For 11 crystals of space group Cm, the formation energy, bulk modulus and mean nearest-neighbour distance were calculated with PET-OMat-S, using UPET, and the results are collected in the following table.

```
crystal       formation energy (eV/atom)  bulk modulus (GPa)  mean nearest-neighbour distance (Å)
SrCa5Li3Pt3                        -0.52                24.0                                 2.78
BaMg2Al2                           -0.09                32.2                                 2.94
Zn3CdHgTe5                         -0.40                38.5                                 2.72
In4AsP3                            -0.22                54.5                                 2.59
Ga2In4As3P3                        -0.26                56.5                                 2.49
Zn3Al3AsP2S3                       -0.70                70.7                                 2.35
Pd6Pt2SiGe7                        -0.47               129.5                                 2.50
Si4PbC5                             0.16               176.7                                 1.92
YSc4InN6                           -1.53               178.9                                 2.26
Ta2AlCo8Ir                         -0.25               185.0                                 2.53
CrNi10W                             0.01               207.4                                 2.48
```

The mean nearest-neighbour distance ranges from 1.92 Å for Si4PbC5 to 2.94 Å for BaMg2Al2. On the whole, a higher bulk modulus is accompanied by a smaller mean nearest-neighbour distance, though some exceptions occur. An exception to this is found in Ta2AlCo8Ir and Zn3Al3AsP2S3. The bulk modulus of Ta2AlCo8Ir is higher (185.0 GPa against 70.7 GPa), yet its mean nearest-neighbour distance is larger, at 2.53 Å compared with 2.35 Å.